## Crystals of space group P3_121: minimum direct gaps

For 7 crystals of space group P3_121, GPAW 26.7.0 calculations at the PBE0@PBE level give the minimum direct gaps shown below. Structures were relaxed beforehand with PBE. Unlike the other columns, mean atomic mass is taken from the formula rather than calculated.

\begin{tabular}{lrr}
\hline
crystal & mean atomic mass (u) & minimum direct gap (eV) \\
\hline
SiO2 & 20.0 & 8.60 \\
GaPO4 & 27.4 & 7.24 \\
GeO2 & 34.9 & 5.90 \\
GaAsO4 & 34.8 & 5.77 \\
GaSbO4 & 42.6 & 4.64 \\
SnO2 & 50.2 & 4.13 \\
GaBiO4 & 57.1 & 3.11 \\
\hline
\end{tabular}

A higher mean atomic mass tends to go with a smaller minimum direct gap. Compare GeO2 with GaAsO4. With 34.9 u, GeO2 has the higher mean atomic mass (against 34.8 u), yet its minimum direct gap of 5.90 eV is larger than the 5.77 eV of GaAsO4. In the series SiO2 8.60 eV, GeO2 5.90 eV, SnO2 4.13 eV, one element moves down its group and the minimum direct gap falls at each step.